The maximum atomic spin moment and maximum gap near the Fermi level of point defects in crystals that contain aluminium from calculation

The table lists the maximum atomic spin moment and maximum gap near the Fermi level of 12 point defects in crystals that contain aluminium, calculated with r2SCAN in VASP.

```
crystal	crystal structure	defect	max. spin moment of an atom (μB)	max. gap near the Fermi level (eV)
Al3GaO6	Cm	Al vacancy (site 2 of 3), cell of 29 atoms	0.71	3.329
Sc2AlGaO6	Cm	Sc vacancy (6-fold site), cell of 29 atoms	0.67	3.235
Mg3AlGaO6	R3m	Ga vacancy, cell of 43 atoms	0.59	3.159
LuAl3O6	R3	Lu vacancy, cell of 39 atoms	0.57	5.074
AlN	wurtzite	N interstitial, cell of 49 atoms	0.43	2.359
InAlN2	P3m1	12.5% C	0.31	0.451
MgAl2O4	Cmcm	Na-doped, cell of 42 atoms	0.28	5.727
ScAlO3	R3c	25% Pb	0.25	2.564
Al3Ga2P5	Cm	P vacancy (site 4 of 5), cell of 29 atoms	0.22	1.181
NaAlI4	Pnma	Mg-doped, cell of 24 atoms	0.20	2.391
K2Al2Sb2O7	P-3m1	Pb-doped, cell of 26 atoms	0.17	3.004
MgZnAl2Ga2O8	Imm2	Mg-on-Ga antisite, cell of 28 atoms	0.14	4.407
```

Ranked by maximum atomic spin moment, the crystals show no orderly sequence in maximum gap near the Fermi level. The smallest maximum atomic spin moment, 0.14 μB, belongs to the Mg-on-Ga antisite in MgZnAl2Ga2O8, and the largest, 0.71 μB, to the Al vacancy in Al3GaO6.